## Films that contain oxygen: electron affinity, minimum direct gap and ionisation energy

In this exercise we examine 8 films that contain oxygen. The table reports their electron affinity, minimum direct gap and ionisation energy, each calculated with vdW-DF-cx as implemented in VASP. The crystal structures used here had previously been relaxed with PBE.

```
crystal      crystal structure    film  electron affinity (eV)  minimum direct gap (eV)  ionisation energy (eV)
Cu2O(111)                Pn-3m   5.0 Å                   4.641                      0.8                    5.39
MgPbO2(100)             P4/nmm   6.4 Å                   3.474                      2.2                    5.60
ZnO(10-10)            wurtzite   8.5 Å                   4.938                      1.0                    5.96
HfSnO4(101)           I4_1/amd   9.7 Å                   4.583                      1.9                    6.48
In2O3(010)                Pbcn  11.2 Å                   6.249                      0.2                    6.50
HfTiO4(010)                 Pc  10.0 Å                   4.394                      3.0                    7.34
AlPO4(001)                P2_1  13.5 Å                   3.418                      4.5                    7.90
SiO2(001)             P4_12_12   5.3 Å                   4.819                      3.3                    8.10
```

Of the crystals in the table, AlPO4(001) has the largest minimum direct gap, at 4.5 eV, and In2O3(010) the smallest, at 0.2 eV. In most cases, the crystals whose electron affinity is larger are those whose minimum direct gap is smaller. Consider, as a counterexample, SiO2(001) and MgPbO2(100). The electron affinity is 4.819 eV for SiO2(001) and 3.474 eV for MgPbO2(100), whereas the minimum direct gap is 3.3 eV and 2.2 eV, so the minimum direct gap of SiO2(001) is larger despite its larger electron affinity. Although the electron affinity of MgPbO2(100), 3.474 eV, is close to that of AlPO4(001), 3.418 eV, their minimum direct gaps differ clearly: 2.2 eV against 4.5 eV.